## Mean nearest-neighbour distance and interlayer binding energy across sheets that contain sulfur

For 8 sheets that contain sulfur, mean nearest-neighbour distance and interlayer binding energy were calculated with LDA in VASP 6.6.1 and are tabulated below.

| crystal | form | mean nearest-neighbour distance (Å) | binding energy of the two layers (J/m²) |
|---|---|---|---|
| ZrSeS | parallel, Se over Zr | 2.57 | 0.159 |
| SnS2 | parallel, S over Sn | 2.56 | 0.147 |
| ZrS2 | turned 180°, S over S | 2.54 | 0.111 |
| MoTeS | parallel, S over a hollow | 2.50 | 0.213 |
| NbSeS | parallel, Se over a hollow | 2.50 | 0.305 |
| WSeS | turned 180°, S over W | 2.43 | 0.213 |
| GaInS2 | turned 180°, S over a hollow | 2.41 | 0.144 |
| WS2 | parallel, S over W | 2.39 | 0.196 |

The interlayer binding energy appears unrelated to the mean nearest-neighbour distance within this set. Extremes of interlayer binding energy: NbSeS at 0.305 J/m² and ZrS2 at 0.111 J/m².